Calculated band gaps of crystals of space group R-3m

For 9 crystals of space group R-3m, the band gaps were calculated with r2SCAN. The calculations were run in GPAW 26.7.0, and the results are collected in the table below. Before these calculations, all structures were relaxed with LDA. The mean atomic mass requires no calculation of the crystal. It is fixed by the composition.

| crystal | mean atomic mass (u) | band gap (eV) |
|---|---|---|
| NaGaF4 | 28.12 | 5.37 |
| NaInF4 | 35.63 | 5.29 |
| SrMgO2 | 35.98 | 4.20 |
| NaTlF4 | 50.56 | 3.44 |
| Ge5SnN8 | 42.42 | 1.96 |
| HfGe5N8 | 46.69 | 1.55 |
| GaP | 50.35 | 1.02 |
| Al4Ge | 36.11 | 0.46 |
| NiPt | 126.89 | 0.00 |

The band gap ranges from 0.00 eV for NiPt to 5.37 eV for NaGaF4. In general, the mean atomic mass falls as the band gap rises, though not in every case. The tendency does not hold for NaTlF4 and Al4Ge: NaTlF4 has the larger band gap, 3.44 eV against 0.46 eV, but a higher mean atomic mass, 50.56 u against 36.11 u.